Computed band gaps for crystals that contain carbon

Listed below are the band gaps of 10 crystals that contain carbon, as calculated with HSE03 in VASP 6.6.1. Before these calculations, the crystal structures had been relaxed with PBE. The column for mean atomic mass comes straight from the formula of each crystal, not from the calculations.

```
crystal             mean atomic mass (u)  band gap (eV)
Zn3Cd3Te2C2 (Cmm2)                  81.3            0.0
ZrSi2C3 (P6_3mc)                    30.6            1.1
HfC (P6_3mc)                        95.3            1.2
SiC (P-6m2)                         20.0            1.2
Si3Sn2C5 (P3m1)                     38.2            1.3
SnC (P6_3mc)                        65.4            1.3
TiSi2C3 (P6_3mc)                    23.3            1.7
SiC2 (P3m1)                         17.4            2.0
SiC (R3m)                           20.0            2.7
SiCO4 (Cmmm)                        17.3            3.0
```

Of all entries, SiCO4 has the largest band gap (3.0 eV) and Zn3Cd3Te2C2 the smallest (0.0 eV). Across the table, a lower mean atomic mass is mostly found in crystals whose band gap is larger. One exception is Si3Sn2C5: its band gap is larger than that of SiC (P-6m2) (1.3 eV against 1.2 eV), yet its mean atomic mass is higher, at 38.2 u against 20.0 u. In the comparison of SnC with ZrSi2C3, the tendency breaks down as well. The band gap is larger for SnC (1.3 eV) than for ZrSi2C3 (1.1 eV), but the mean atomic mass of SnC, 65.4 u, is higher than the 30.6 u found for ZrSi2C3. For the crystals that contain silicon, 7 in number, the mean band gap is 1.9 eV. The rest come to 0.8 eV.